### How crystals of space group C222 that contain oxygen compare in band gap, formation energy and lattice parameter c

For 6 crystals of space group C222 that contain oxygen, we calculate the band gap, formation energy and lattice parameter c with r2SCAN+D3(BJ)-ATM, running the calculations in the unnamed plane-wave code, and collect the results in the table below. One column, the mean atomic mass, stands apart: the formula determines it, not the calculations.

\begin{tabular}{lrrrr}
\hline
crystal & band gap (eV) & mean atomic mass (u) & formation energy (eV/atom) & c (Å) \\
\hline
Sn2CO6 & 2.39 & 38.38 & -1.1637 & 6.03 \\
HfTi3O8 & 2.68 & 37.51 & -3.4382 & 5.41 \\
HfSn3O8 & 3.21 & 55.22 & -2.3004 & 5.63 \\
Ge2CO6 & 4.30 & 28.14 & -1.3611 & 5.48 \\
Zr3HfO8 & 4.59 & 48.35 & -3.7321 & 5.66 \\
Si2CO6 & 6.70 & 18.24 & -2.2513 & 5.23 \\
\hline
\end{tabular}

Crystals with a higher mean atomic mass mostly have a larger lattice parameter c as well. The trend does not hold for HfSn3O8 and Sn2CO6. The mean atomic mass of HfSn3O8 (55.22 u) exceeds that of Sn2CO6 (38.38 u), while the lattice parameter c of HfSn3O8 (5.63 Å) is smaller than the 6.03 Å of Sn2CO6.

Each step down the group brings a larger value of the lattice parameter c: Si2CO6 5.23 Å, Ge2CO6 5.48 Å, Sn2CO6 6.03 Å. The largest lattice parameter c belongs to Sn2CO6 (6.03 Å) and the smallest to Si2CO6 (5.23 Å).